**The mean nearest-neighbour distance, density, minimum optical phonon frequency and maximum zone-centre phonon frequency without LO shift of crystals of space group R-3m**

For a first look at crystals of space group R-3m, the table shows the mean nearest-neighbour distance, density, minimum optical phonon frequency and maximum zone-centre phonon frequency without LO shift of 16 of them, as calculated with PBEsol in SIESTA 5.4.2.

| crystal | mean nearest-neighbour distance (Å) | density (g/cm³) | min. optical phonon at Γ (cm⁻¹) | max. phonon at Γ, no LO shift (cm⁻¹) |
|---|---|---|---|---|
| Ba2PCl | 3.1996 | 4.1 | 77.4 | 226.10 |
| RbLuTe2 | 3.1658 | 6.1 | 65.8 | 147.32 |
| ZnPbTe2 | 2.9770 | 7.7 | 44.3 | 117.57 |
| GaTlTe2 | 2.9724 | 7.7 | 53.2 | 158.63 |
| K4CdP2 | 2.8948 | 2.2 | 52.0 | 349.24 |
| LiGaTe2 | 2.8639 | 5.7 | 50.6 | 266.07 |
| RbICl2 | 2.7993 | 3.7 | 30.3 | 255.82 |
| NaYS2 | 2.7679 | 3.3 | 142.5 | 275.83 |
| TlAsS2 | 2.7359 | 6.3 | 52.9 | 258.22 |
| NaScS2 | 2.6442 | 2.8 | 156.1 | 342.64 |
| BaSrO2 | 2.6355 | 5.7 | 82.8 | 409.53 |
| NaTiS2 | 2.5480 | 3.2 | 163.5 | 390.02 |
| Sc2In3N5 | 2.2827 | 6.9 | 77.3 | 594.49 |
| Li4IN | 2.1692 | 3.0 | 109.0 | 658.19 |
| Li4BrN | 2.1199 | 2.4 | 120.7 | 637.31 |
| CdGeN2 | 1.8838 | 5.5 | 72.7 | 873.74 |

There is a tendency here: a higher maximum zone-centre phonon frequency without LO shift usually goes along with a smaller mean nearest-neighbour distance. Here is one case that does not fit: the maximum zone-centre phonon frequency without LO shift is 349.24 cm⁻¹ for K4CdP2 and 258.22 cm⁻¹ for TlAsS2, while the mean nearest-neighbour distance is 2.8948 Å for K4CdP2 and 2.7359 Å for TlAsS2, so K4CdP2 has the larger mean nearest-neighbour distance of the two. A further exception shows up when we compare Ba2PCl with ZnPbTe2. Even though Ba2PCl has the higher maximum zone-centre phonon frequency without LO shift of the two (226.10 cm⁻¹ versus 117.57 cm⁻¹), the mean nearest-neighbour distance of Ba2PCl is larger, with 3.1996 Å while ZnPbTe2 reaches 2.9770 Å. Of all the crystals in the table, Ba2PCl has the largest mean nearest-neighbour distance, 3.1996 Å, and CdGeN2 has the smallest, 1.8838 Å.